For 8 crystals that contain hydrogen, the formation energy and mean nearest-neighbour distance were calculated with MACE-MPA-0 using MACE 0.3.16. The results are given in the table below. The mean atomic mass in the table was obtained from the chemical formula and was not a result of the calculations.

```
crystal               structure  mean atomic mass (u)  formation energy (eV/atom)  mean nearest-neighbour distance (Å)
CsPH2O4                  P2_1/m                    29                     -2.0139                               1.4840
Mg2InTlH6                P4/mmm                    37                      0.0347                               2.1513
Li2HCl                     R-3m                    13                     -1.0844                               2.3264
GaHO2                      Pnma                    26                     -1.7281                               1.4065
AlHO2                      Pnma                    15                     -2.4582                               1.3869
MgInH3         cubic perovskite                    28                      0.0494                               2.1414
CaGeH2O4                  I-42d                    22                     -1.9893                               1.4460
Sr4AlGa3Si4H4              P3m1                    44                     -0.4588                               2.1237
```

The largest mean nearest-neighbour distance in the set belonged to Li2HCl, at 2.3264 Å, while AlHO2 had the smallest mean nearest-neighbour distance, at 1.3869 Å. On the whole, the formation energy and the mean nearest-neighbour distance rose together: crystals whose formation energy was higher mostly also had a larger mean nearest-neighbour distance. Compared with CsPH2O4, GaHO2 had a higher formation energy (-1.7281 eV/atom against -2.0139 eV/atom) but a smaller mean nearest-neighbour distance (1.4065 Å against 1.4840 Å), contrary to the trend.